This table holds 14 crystals of two elements. Its columns give the volume per atom, shear modulus and maximum zone-centre phonon frequency without LO shift. All values came from MACE-MPA-0 calculations in MACE 0.3.16.

\begin{tabular}{lrrrr}
\hline
crystal & structure & volume per atom (Å³) & shear modulus (GPa) & max. phonon at Γ, no LO shift (cm⁻¹) \\
\hline
TiC & rock salt & 10.165 & 204 & 461.00 \\
CuRu5 & P-6m2 & 13.690 & 147 & 224.21 \\
Al2Fe & I4/mmm & 12.433 & 97 & 421.06 \\
Ni7Au & Fm-3m & 11.823 & 84 & 277.71 \\
AlMo & Cmmm & 15.285 & 73 & 280.05 \\
AgW3 & P2/m & 16.119 & 66 & 157.18 \\
FePd3 & I4/mmm & 14.745 & 66 & 200.25 \\
InRh & CsCl type & 16.974 & 47 & 160.18 \\
MnCu3 & Pmmm & 12.609 & 46 & 231.78 \\
In2Ru & Fddd & 18.646 & 37 & 175.95 \\
NiTe & NiAs type & 18.739 & 35 & 195.00 \\
AlAg3 & Cu3Au type & 17.190 & 26 & 179.32 \\
Hf3Pt & Pm-3n & 19.682 & 23 & 134.24 \\
Mg7Mn & Fm-3m & 21.461 & 20 & 252.65 \\
\hline
\end{tabular}

The shear modulus was highest for TiC (204 GPa) and lowest for Mg7Mn (20 GPa). Volume per atom and shear modulus tended to move in opposite directions. A larger volume per atom usually came with a lower shear modulus. Compare AlMo with MnCu3. The volume per atom of AlMo was 15.285 Å³, that of MnCu3 was 12.609 Å³. The shear modulus came to 73 GPa and 46 GPa. So the shear modulus of AlMo was higher, against the tendency.